The table below lists the Young's modulus, formation energy and transverse speed of sound of 13 crystals of space group I-4, all calculated with MACE-MPA-0 in MACE 0.3.16.

| crystal | Young's modulus (GPa) | formation energy (eV/atom) | transverse speed of sound (km/s) |
|---|---|---|---|
| Zn2GaPN4 | 222.74 | -0.458 | 4.0 |
| Be2GeSnAs4 | 90.55 | -0.174 | 2.7 |
| Ga4SiGeSe2 | 52.95 | -0.231 | 2.1 |
| AlPO4 | 52.55 | -2.839 | 3.4 |
| ZnCdSn2As4 | 50.93 | -0.162 | 1.9 |
| MgHgGe2As4 | 47.03 | -0.106 | 1.8 |
| AlCuHg2Se4 | 46.52 | -0.425 | 1.6 |
| VBeAg2Se4 | 41.38 | -0.410 | 1.7 |
| AlPS4 | 39.24 | -0.555 | 2.7 |
| Sc2CuAgS4 | 28.97 | -1.119 | 1.7 |
| GeSnS4 | 27.38 | -0.328 | 1.8 |
| AlPSe4 | 27.02 | -0.382 | 1.7 |
| AlAgPbTe4 | 18.00 | -0.218 | 1.1 |

In this table, the transverse speed of sound shows no clear dependence on the formation energy. MgHgGe2As4 has the highest formation energy in the table, at -0.106 eV/atom, and AlPO4 has the lowest formation energy, at -2.839 eV/atom.

The 4 crystals that contain phosphorus have a mean formation energy of -1.058 eV/atom, compared with -0.353 eV/atom for the rest. The formation energy grows steadily along AlPO4 -2.839 eV/atom, AlPS4 -0.555 eV/atom, AlPSe4 -0.382 eV/atom, as one element is replaced by the next one down its group.